# Calculation record: maximum shift of a host atom and gap between filled and empty levels of point defects in crystals that contain oxygen

This table contains 9 point defects in crystals that contain oxygen. For each, the maximum shift of a host atom and gap between filled and empty levels were calculated with r2SCAN in VASP 6.6.1.

| crystal | crystal structure | defect | max. shift of a host atom (Å) | gap between filled and empty levels (eV) |
|---|---|---|---|---|
| B2O3 | P3_121 | O vacancy (site 2 of 2), cell of 44 atoms | 0.35 | 5.9 |
| Si3SnO8 | Cmmm | O interstitial, cell of 25 atoms | 0.70 | 4.4 |
| Ba2TiSnO6 | Fm-3m | Sn-on-Ti antisite, cell of 40 atoms | 0.05 | 3.1 |
| Hf4Ti2SiGeO16 | P-4m2 | Ti-on-Hf antisite (site 1 of 3), cell of 24 atoms | 0.04 | 2.7 |
| Ta2O5 | Cmmm | O vacancy (site 2 of 3), cell of 27 atoms | 0.14 | 1.0 |
| Na3BiO4 | P2/c | O vacancy (4-fold site), cell of 31 atoms | 0.24 | 0.8 |
| ZrHfO4 | Pmn2_1 | Zr vacancy, cell of 23 atoms | 0.46 | 0.6 |
| AgCNO | R3m | H interstitial, cell of 33 atoms | 0.35 | 0.6 |
| Fe2Se3O9 | P6_3/m | Fe vacancy, cell of 27 atoms | 0.31 | 0.0 |

The maximum shift of a host atom ranges from 0.04 Å for the Ti-on-Hf antisite in Hf4Ti2SiGeO16 to 0.70 Å for the O interstitial in Si3SnO8. The gap between filled and empty levels and the maximum shift of a host atom appear unrelated in these data.